The distance to the site's neighbours and change in volume per atom of 9 indium-doped crystals were calculated with PBEsol in VASP, and the results are collected in the following table.

```
crystal     crystal structure                      defect  mean distance to neighbours (Å)  change in volume (%)
AlN                  P6_3/mmc  In-doped, cell of 32 atoms                            2.132                   3.4
MgO                  wurtzite  In-doped, cell of 36 atoms                            2.139                   2.8
ZrHfTi2Se8               Pmm2  In-doped, cell of 24 atoms                            2.738                   2.5
Zn2SeS                   P3m1  In-doped, cell of 36 atoms                            2.622                   2.4
TiMoN2                   P3m1  In-doped, cell of 32 atoms                            2.317                   2.0
AlGa5P6                  P3m1  In-doped, cell of 36 atoms                            2.507                   1.3
Hf8Al3Ge                 P422  In-doped, cell of 24 atoms                            2.862                   1.3
Mg3Sb2                  P-3m1  In-doped, cell of 45 atoms                            3.044                   0.4
Mg3Pb3SeS5               P3m1  In-doped, cell of 48 atoms                            2.884                  -0.6
```

- The distance to the site's neighbours ranges from 2.132 Å for In-doped AlN up to 3.044 Å for In-doped Mg3Sb2.
- The distance to the site's neighbours and the change in volume per atom tend to move in opposite directions: where the distance to the site's neighbours is larger, the change in volume per atom is usually smaller.
- In-doped ZrHfTi2Se8 and In-doped TiMoN2 go against this tendency. In-doped ZrHfTi2Se8 has the larger distance to the site's neighbours (2.738 Å against 2.317 Å), yet its change in volume per atom is larger: 2.5 % against 2.0 %.